What you see in the table are the formation energy and minimum direct gap of 17 crystals of space group R-3m, calculated with PBEsol using VASP. Whether all of these crystals can be made is not something these calculations show. Some exist only on paper.

```json
[
  {"crystal": "ZrSi5N8", "formation energy (eV/atom)": -1.0217, "minimum direct gap (eV)": 1.486},
  {"crystal": "SrZn4S5", "formation energy (eV/atom)": -0.7947, "minimum direct gap (eV)": 0.385},
  {"crystal": "SrZr2Nb2Pb2O12", "formation energy (eV/atom)": -2.7231, "minimum direct gap (eV)": 2.210},
  {"crystal": "AlCuSe2", "formation energy (eV/atom)": -0.4560, "minimum direct gap (eV)": 1.737},
  {"crystal": "Mg5Cd2O7", "formation energy (eV/atom)": -2.2831, "minimum direct gap (eV)": 2.161},
  {"crystal": "AlIn4N5", "formation energy (eV/atom)": -0.0869, "minimum direct gap (eV)": 0.610},
  {"crystal": "HgPb3S4", "formation energy (eV/atom)": -0.4167, "minimum direct gap (eV)": 0.479},
  {"crystal": "NaIF2", "formation energy (eV/atom)": -1.7411, "minimum direct gap (eV)": 2.723},
  {"crystal": "Al3NO3", "formation energy (eV/atom)": -2.6330, "minimum direct gap (eV)": 4.115},
  {"crystal": "Sc2Ga2InN5", "formation energy (eV/atom)": -0.8270, "minimum direct gap (eV)": 2.151},
  {"crystal": "BaMgF4", "formation energy (eV/atom)": -3.4992, "minimum direct gap (eV)": 5.699},
  {"crystal": "Sc2InBN4", "formation energy (eV/atom)": -0.5809, "minimum direct gap (eV)": 1.907},
  {"crystal": "HfTi3O8", "formation energy (eV/atom)": -3.0779, "minimum direct gap (eV)": 1.560},
  {"crystal": "GaIn4N5", "formation energy (eV/atom)": 0.1069, "minimum direct gap (eV)": 0.294},
  {"crystal": "KBiTe2", "formation energy (eV/atom)": -0.5983, "minimum direct gap (eV)": 1.256},
  {"crystal": "Si7Ge", "formation energy (eV/atom)": 0.0054, "minimum direct gap (eV)": 1.067},
  {"crystal": "Pb5Te3Se2", "formation energy (eV/atom)": -0.4352, "minimum direct gap (eV)": 0.455}
]
```

In general, a higher formation energy comes with a smaller minimum direct gap in this table, with some exceptions. One pair that breaks the pattern is NaIF2 and HfTi3O8. The formation energy of NaIF2 is −1.7411 eV/atom and that of HfTi3O8 is −3.0779 eV/atom, yet the minimum direct gap of NaIF2, 2.723 eV, is larger than the 1.560 eV of HfTi3O8. The same thing happens with Si7Ge and SrZn4S5. Si7Ge has a higher formation energy than SrZn4S5 (0.0054 eV/atom versus −0.7947 eV/atom), and still its minimum direct gap is larger, 1.067 eV compared with 0.385 eV. If you scan the formation energy column, the top value belongs to GaIn4N5 with 0.1069 eV/atom and the bottom value to BaMgF4 with −3.4992 eV/atom. Group the crystals into those that contain oxygen, 4 of them, and the others. The mean formation energy is −2.6793 eV/atom for the first group and −0.7958 eV/atom for the second.